### On the band gap, mean nearest-neighbour distance and net spin moment per atom of crystals that contain oxygen

The following table gathers calculated band gap, mean nearest-neighbour distance and net spin moment per atom for 11 crystals that contain oxygen. The calculations were performed in SIESTA 5.4.2 at the PBE level. Band gaps calculated with PBE are usually smaller than measured ones.

<table>
<tr><th>crystal</th><th>structure</th><th>band gap (eV)</th><th>mean nearest-neighbour distance (Å)</th><th>net moment per atom (μB)</th></tr>
<tr><td>CoH2SeO5</td><td>C2/c</td><td>0.3</td><td>1.52</td><td>0.33</td></tr>
<tr><td>FeAsO3</td><td>R3m</td><td>0.2</td><td>1.89</td><td>0.99</td></tr>
<tr><td>Sr2RuO4</td><td>I4/mmm</td><td>0.0</td><td>2.14</td><td>0.05</td></tr>
<tr><td>Ba3Ti2TaO9</td><td>P4/mmm</td><td>0.0</td><td>2.17</td><td>0.01</td></tr>
<tr><td>BaVSO2</td><td>Pmm2</td><td>0.0</td><td>2.15</td><td>0.19</td></tr>
<tr><td>MnCoO3</td><td>R-3</td><td>0.0</td><td>1.93</td><td>1.20</td></tr>
<tr><td>TiNbV2O8</td><td>Cmm2</td><td>0.0</td><td>1.92</td><td>0.25</td></tr>
<tr><td>Ba2TiTaO6</td><td>P4/mmm</td><td>0.0</td><td>2.19</td><td>0.02</td></tr>
<tr><td>Sr2HfRuO6</td><td>P4/mbm</td><td>0.0</td><td>2.15</td><td>0.20</td></tr>
<tr><td>Ca2RuO4</td><td>I4/mmm</td><td>0.0</td><td>2.05</td><td>0.04</td></tr>
<tr><td>Sr2Fe2O5</td><td>P4/mmm</td><td>0.0</td><td>2.05</td><td>0.82</td></tr>
</table>

Taken as a whole, the table shows the net spin moment per atom decreasing as the mean nearest-neighbour distance increases, albeit not in every case. Compare MnCoO3 with CoH2SeO5. With 1.93 Å against 1.52 Å, MnCoO3 has a larger mean nearest-neighbour distance, yet its net spin moment per atom of 1.20 μB is larger than the 0.33 μB of CoH2SeO5.